The maximum gap near the Fermi level, defect formation energy and maximum shift of a host atom of point defects in crystals that contain strontium

The table lists the maximum gap near the Fermi level, defect formation energy and maximum shift of a host atom of 13 point defects in crystals that contain strontium. All values were calculated with PBEsol in the unnamed code.

\begin{tabular}{lrrrrr}
\hline
crystal & crystal structure & defect & max. gap near the Fermi level (eV) & defect formation energy (eV) & max. shift of a host atom (Å) \\
\hline
BaSr2Ti3O9 & P-3m1 & O vacancy (site 1 of 2), cell of 29 atoms & 2.1 & 5.3 & 0.18 \\
SrAu2O4 & I4\_1/a & Au vacancy, cell of 27 atoms & 1.3 & 4.5 & 0.27 \\
SrSb2O6 & P-31m & Li interstitial, cell of 28 atoms & 2.9 & -0.8 & 0.17 \\
Ba3SrMo4O16 & P1 & O vacancy (site 16 of 16), cell of 23 atoms & 2.7 & 5.2 & 0.20 \\
SrTiO3 & P6\_3/mmc & O vacancy (6-fold site), cell of 29 atoms & 2.2 & 4.9 & 0.35 \\
SrGa2Te2Se2 & Cccm & Ga vacancy, cell of 27 atoms & 1.1 & 2.9 & 0.64 \\
Sr4SnO6 & R-3c & Sr interstitial, cell of 45 atoms & 1.6 & 3.7 & 1.14 \\
SrSc2ZrO6 & Pmc2\_1 & Sc interstitial, cell of 41 atoms & 3.3 & 5.3 & 0.82 \\
Sr3P2 & P-3m1 & Xe interstitial, cell of 31 atoms & 0.5 & 2.2 & 0.13 \\
BaSrTi2O6 & R3m & Ti vacancy (site 1 of 2), cell of 29 atoms & 1.2 & 15.1 & 0.36 \\
Ba3Sr2Ta2Nb2O15 & P3m1 & O vacancy (site 2 of 5), cell of 23 atoms & 2.4 & 6.3 & 0.17 \\
SrAgBiSe3 & P2\_1/m & Bi vacancy, cell of 23 atoms & 1.3 & 3.3 & 0.30 \\
SrN6 & Fddd & O interstitial, cell of 57 atoms & 2.3 & 0.7 & 0.75 \\
\hline
\end{tabular}

In this table, knowing the defect formation energy of a crystal tells us little about its maximum gap near the Fermi level. Consider the 3 crystals that contain titanium. Their defect formation energy averages 8.4 eV. For all other crystals, the average is 3.3 eV. The defects are neutral. Their energies are for atoms exchanged with the pure elements.